Here you find 10 crystals that contain nitrogen with their shear modulus, bulk modulus and density, each calculated with SevenNet-0 in SevenNet 0.13.0.

```
crystal          structure  shear modulus (GPa)  bulk modulus (GPa)  density (g/cm³)
NdCN2F                Cmcm                 34.3                  80              5.2
Nb4CN3                Cmmm                 75.1                 282              7.9
Nb4N                 Pm-3m                 31.7                 184              7.8
Y2Sc4AlIn3N10           C2                 81.6                 172              5.8
HfMo3N4              P-3m1                119.4                 355             10.3
TaWCN                P-6m2                 97.5                 330             14.7
Ti4TaCN4              Imm2                137.9                 284              7.4
Sc6Al3Ga2BN12         P31m                 55.5                 153              3.8
ZrHfCN              P4/mmm                128.0                 252              9.9
AlN            zinc blende                 97.3                 202              3.2
```

The shear modulus is highest for Ti4TaCN4, at 137.9 GPa, and lowest for Nb4N, at 31.7 GPa. As the shear modulus rises, the bulk modulus tends to rise too.

Compare Ti4TaCN4 and HfMo3N4: the shear modulus is 137.9 GPa for Ti4TaCN4 and 119.4 GPa for HfMo3N4, while the bulk modulus is 284 GPa and 355 GPa. So Ti4TaCN4 has the higher shear modulus but a lower bulk modulus. You find a further exception in Sc6Al3Ga2BN12 and Nb4N. Although Sc6Al3Ga2BN12 has the higher shear modulus, 55.5 GPa compared with 31.7 GPa for Nb4N, its bulk modulus of 153 GPa is lower than the 184 GPa of Nb4N.

Keep in mind that the calculations say nothing about whether each crystal can actually be made, and some exist only on paper.